# Calculated density of states near the Fermi level, work function and maximum atomic spin moment of films with (10-10) faces

For 6 films with (10-10) faces, the density of states near the Fermi level, work function and maximum atomic spin moment were calculated with r2SCAN using the unnamed plane-wave code, and the results are collected below. Lattice parameters and atomic positions were fixed at the values from a PBE relaxation.

```
crystal             crystal structure    film  DOS within 0.2 eV of the Fermi level (states/eV per atom)  work function (eV)  max. spin moment of an atom (μB)
Ni(10-10)                         hcp  12.9 Å                                                        1.5                4.75                               0.9
NiPd5(10-10)                    P-3m1   9.6 Å                                                        1.0                4.84                               1.2
CoRh(10-10)                      R-3m   5.3 Å                                                        0.9                4.61                               2.3
Mn3Ga2InNi6(10-10)              P-3m1  10.8 Å                                                        0.6                4.27                               4.0
Mn3CdTe4(10-10)                 P-3m1  11.0 Å                                                        0.4                4.94                               4.4
CrSb(10-10)                 NiAs type  13.9 Å                                                        0.4                5.04                               3.3
```

Across the table, a higher density of states near the Fermi level generally occurs with a smaller maximum atomic spin moment. Compared with CrSb(10-10), Mn3Ga2InNi6(10-10) has a higher density of states near the Fermi level (0.6 states/eV per atom versus 0.4 states/eV per atom) and yet a larger maximum atomic spin moment (4.0 μB versus 3.3 μB). The mean density of states near the Fermi level is 1.0 states/eV per atom among the 3 crystals that contain nickel and 0.6 states/eV per atom among the rest.